### Results for silver vacancies: density of states near the Fermi level and defect formation energy

Listed are 7 silver vacancies with their density of states near the Fermi level and defect formation energy, as calculated by PBEsol in VASP.

| crystal | crystal structure | defect | DOS within 0.4 eV of the Fermi level (states/eV per atom) | defect formation energy (eV) |
|---|---|---|---|---|
| AgAu2 | Immm | Ag vacancy, cell of 26 atoms | 0.2 | 0.79 |
| Al2CuAg | Pmmm | Ag vacancy, cell of 31 atoms | 0.3 | 0.29 |
| Ag | fcc | Ag vacancy, cell of 26 atoms | 0.2 | 0.86 |
| SrAg4SbAs | R3m | Ag vacancy (6-fold site), cell of 27 atoms | 0.2 | 0.28 |
| Al6Ag | C2/m | Ag vacancy, cell of 27 atoms | 0.4 | 0.83 |
| SrNiAgAs2 | I-4m2 | Ag vacancy, +2% biaxial strain in the (001) plane, cell of 24 atoms | 0.5 | -0.51 |
| Ag3O4 | P2_1/c | Ag vacancy (site 2 of 2), cell of 27 atoms | 0.3 | 2.25 |

Of the crystals listed, the Ag vacancy in Ag3O4 has the highest defect formation energy, at 2.25 eV, and the Ag vacancy in SrNiAgAs2 the lowest, at -0.51 eV. Within this set, the defect formation energy cannot be inferred from the density of states near the Fermi level, as no clear relation between them is seen.